We calculated the Fermi velocity and formation energy of 10 crystals that contain platinum with PBEsol in SIESTA 5.4.2, and the table collects the results. The mean atomic mass is not a result of the calculations. It follows from the formula.

```
crystal      structure  mean atomic mass (u)  mean Fermi velocity (×10⁵ m/s)  formation energy (eV/atom)
Mn2FePt          F-43m                 90.20                            1.79                      0.0529
Ag3Pt       Cu3Au type                129.67                            8.42                      0.0302
AgPt3       Cu3Au type                173.28                            4.00                      0.0260
Pd2Pt           I4/mmm                135.97                            3.02                     -0.0146
PtW               R-3m                189.46                            6.10                     -0.0644
FePt           WC type                125.46                            3.95                     -0.1048
HgPtSn    half-Heusler                171.46                            9.18                     -0.2546
InAuPtSn          P3m1                156.40                            8.73                     -0.3140
VNiPt             Imm2                101.57                            3.65                     -0.4541
VPt               Pmma                123.01                            3.28                     -0.5836
```

Of all entries, HgPtSn has the highest Fermi velocity (9.18 ×10⁵ m/s) and Mn2FePt has the lowest (1.79 ×10⁵ m/s). The Fermi velocity and the mean atomic mass tend to rise together: a higher Fermi velocity usually means a higher mean atomic mass.

Ag3Pt and AgPt3 go against this tendency: Ag3Pt has the higher Fermi velocity (8.42 ×10⁵ m/s against 4.00 ×10⁵ m/s), yet its mean atomic mass, 129.67 u, is lower than that of AgPt3, 173.28 u. A second case of this kind involves FePt and Pd2Pt. Here FePt has the higher Fermi velocity (3.95 ×10⁵ m/s versus 3.02 ×10⁵ m/s), and still the mean atomic mass of FePt, 125.46 u, is lower than that of Pd2Pt, 135.97 u. AgPt3 and FePt show that a similar Fermi velocity need not mean a similar mean atomic mass. The Fermi velocities are 4.00 ×10⁵ m/s and 3.95 ×10⁵ m/s, the mean atomic masses 173.28 u and 125.46 u.